### Calculated formation energy, Young's modulus and mean nearest-neighbour distance for crystals of space group C2/m that contain oxygen

I calculated the formation energy, Young's modulus and mean nearest-neighbour distance of 10 crystals of space group C2/m that contain oxygen with SevenNet-0, using SevenNet 0.13.0, and the table lists the results.

```
crystal     formation energy (eV/atom)  Young's modulus (GPa)  mean nearest-neighbour distance (Å)
Li4HgGeO4                      −1.3556                   95.2                               1.9447
Na2MgGeO4                      −1.9828                  168.3                               2.0656
Sr4IrRuO8                      −2.0367                  108.1                               2.1361
NaLiMgGeO4                     −2.0504                  149.6                               2.0112
Mg5Cu2O7                       −2.0682                  142.5                               2.1141
YInO3                          −2.5147                   73.9                               2.1593
Sc2Al2SiO8                     −3.0162                  174.6                               1.8671
Hf6SiSnO16                     −3.1513                  242.2                               2.0117
LaY5Nb2O14                     −3.3170                  176.9                               2.1187
Sr2ZrHfO6                      −3.3502                  210.0                               2.1803
```

Of the crystals listed, Li4HgGeO4 has the highest formation energy, −1.3556 eV/atom, and Sr2ZrHfO6 the lowest, −3.3502 eV/atom. I see a general tendency for the Young's modulus to be lower in crystals whose formation energy is higher. The tendency does not hold for Na2MgGeO4 and YInO3: with −1.9828 eV/atom the formation energy of Na2MgGeO4 is higher than the −2.5147 eV/atom of YInO3, while the Young's modulus of Na2MgGeO4, 168.3 GPa, is higher than that of YInO3, 73.9 GPa. I cannot tell from these calculations whether every one of these crystals can be made. Some are known only on paper.